### Survey of lattice parameter a and lattice parameter b across crystals of space group P-1 that contain tin

We consider 6 crystals of space group P-1 that contain tin. Their lattice parameter a and lattice parameter b were computed in UPET at the PET-OMAD-S level and are listed below. One column differs in kind. The mean atomic mass follows from the formula and is not a calculated result.

```
crystal,a (Å),b (Å),mean atomic mass (u)
Na4SnO4,5.88,5.894,30.5
SiGeSn2Se8,6.36,6.464,80.8
Si4GeSn,6.90,6.906,50.6
Pd2PtSnTe4,6.85,7.100,129.6
Tl2SnSe3,6.47,7.217,127.4
WSnTe2Se2,6.97,7.689,119.3
```

- The lattice parameter b spans a range from 5.894 Å for Na4SnO4 to 7.689 Å for WSnTe2Se2.
- Crystals with a larger lattice parameter b tend to have a larger lattice parameter a as well. The rule is not strict.
- Not every pair follows this. Tl2SnSe3 has a lattice parameter b of 7.217 Å, and Si4GeSn one of 6.906 Å. The lattice parameter a of Tl2SnSe3 is smaller, however, at 6.47 Å compared with 6.90 Å.